For this table we calculated the mean nearest-neighbour distance, surface energy and work function of 12 films with (110) faces, using r2SCAN as implemented in VASP 6.6.1.

```
crystal          crystal structure    film  mean nearest-neighbour distance (Å)  surface energy (J/m²)  work function (eV)
AuW(110)                 CsCl type  13.6 Å                               2.7456                  -0.06                 5.0
TiAu4(110)                    I4/m  13.7 Å                               2.7859                   1.27                 5.0
NbWGe4(110)                   C2/m  12.4 Å                               2.6627                   1.66                 4.9
GaN(110)                 rock salt   7.5 Å                               2.0344                   2.17                 4.8
WMo(110)                 CsCl type  17.8 Å                               2.7000                   3.27                 4.6
VCoSi(110)            half-Heusler   5.7 Å                               2.2595                   2.95                 4.5
Nb2Mo3(110)                 I4/mmm   9.0 Å                               2.6753                   2.73                 4.4
NbRh(110)                   P4/mmm   4.0 Å                               2.6564                   2.53                 4.2
In4Au(110)                    Ccce  11.3 Å                               2.8043                   0.53                 4.2
LiPd2Ge(110)               Heusler  10.6 Å                               2.5573                   0.90                 4.2
TiTaSi2Ge2(110)               F222   8.5 Å                               2.5339                   2.18                 4.2
HfAl(110)                     Cmcm   6.2 Å                               2.7269                   2.29                 3.4
```

If you compare work function with surface energy row by row, no consistent trend shows up.